# Results for crystals that contain sulfur: density, elastic constant C13, elastic constant C33 and Debye temperature

Using MACE with MACE-MPA-0, we computed the density, elastic constant C13, elastic constant C33 and Debye temperature of 16 crystals that contain sulfur. The table gives the values.

| crystal | structure | density (g/cm³) | C13 (GPa) | C33 (GPa) | elastic Debye temperature (K) |
|---|---|---|---|---|---|
| LiBS2 | I-42d | 2.29 | 63.54 | 97.5 | 558 |
| Sc3S2 | R-3m | 3.39 | 58.21 | 159.8 | 470 |
| NdTiSO2 | P4/mmm | 5.63 | 79.65 | 218.5 | 388 |
| LiNdSO | P4/nmm | 4.89 | 44.88 | 108.7 | 383 |
| CuSiAsS | R3m | 4.24 | 34.99 | 132.5 | 328 |
| Zn5SeS4 | R3m | 4.25 | 37.68 | 128.5 | 322 |
| Ge2SeS | R-3m | 4.96 | 53.01 | 90.2 | 306 |
| Hf3As2S3 | P-62m | 8.06 | 37.44 | 129.8 | 248 |
| Mg2InAgS4 | I-42m | 3.42 | 47.08 | 65.6 | 247 |
| MgZnCd2Se2S2 | P3m1 | 4.30 | 30.98 | 89.7 | 225 |
| Eu2TeS | P4/mmm | 6.31 | 13.56 | 103.6 | 217 |
| CdSnSeS | P4/mmm | 5.83 | 32.15 | 95.6 | 214 |
| Ge4Te3S | R3m | 5.49 | 25.84 | 32.9 | 188 |
| SnPb2SeS2 | P3m1 | 6.81 | 35.27 | 58.2 | 187 |
| Cd2SeS | P-4m2 | 4.94 | 40.03 | 52.9 | 181 |
| ZrS2 | I-42d | 2.79 | 12.41 | 32.0 | 178 |

- On the whole, the elastic constant C33 tended to be higher where the Debye temperature was higher.
- LiBS2 and CuSiAsS went against the tendency. The Debye temperature was higher for LiBS2 (558 K) than for CuSiAsS (328 K), while the elastic constant C33 of LiBS2 (97.5 GPa) was lower than that of CuSiAsS (132.5 GPa).
- With almost equal Debye temperatures (388 K and 383 K), NdTiSO2 and LiNdSO still came out with clearly different elastic constants C33, 218.5 GPa and 108.7 GPa.
- The mean Debye temperature was 207 K among the 3 crystals that contain cadmium and 309 K among the rest.
- The Debye temperature was highest for LiBS2 (558 K) and lowest for ZrS2 (178 K).